A table of substitution energy and change in volume per atom for selenium-doped crystals

In this example, VASP 6.6.1 and LDA were used to calculate the substitution energy and change in volume per atom for 12 selenium-doped crystals, and the results are collected in the table below.

| crystal | crystal structure | defect | substitution energy (eV) | change in volume (%) |
|---|---|---|---|---|
| Al5BP2N4 | P3m1 | Se-doped, cell of 48 atoms | 1.3 | 0.9 |
| MgHfP2 | R-3m | Se-doped, cell of 28 atoms | -0.9 | 0.6 |
| K2PtBr6 | Fm-3m | Se-doped, cell of 36 atoms | 2.1 | -0.6 |
| Ga2InSbAs2 | P3m1 | Se-doped, cell of 24 atoms | -0.2 | -0.5 |
| AlInAsP | R3m | Se-doped, cell of 28 atoms | 0.4 | 0.5 |
| HfPtSn2S8 | P3m1 | Se-doped, cell of 36 atoms | 0.3 | 0.6 |
| Ga3As2N | P3m1 | Se-doped, cell of 24 atoms | -0.3 | 0.8 |
| Sr2Cu3Cl2O4 | I4/mmm | Se-doped, cell of 33 atoms | 2.5 | -1.2 |
| Al2AsP | R3m | Se-doped, +1.5% biaxial strain in the (0001) plane, cell of 28 atoms | 0.2 | -0.6 |
| Li3Bi | P6_3/mmc | Se-doped, cell of 24 atoms | -0.7 | -2.8 |
| MgSnTeS | R3m | Se-doped, cell of 52 atoms | 0.3 | 0.5 |
| Al5AsP4 | R3m | Se-doped, cell of 40 atoms | 0.1 | -0.3 |

Among these crystals, Se-doped Sr2Cu3Cl2O4 has the highest substitution energy (2.5 eV). The lowest value, -0.9 eV, is found for Se-doped MgHfP2. Comparing change in volume per atom and substitution energy in this table, no clear relation between the two appears.

The defects are neutral, and their energies are for atoms exchanged with the pure elements.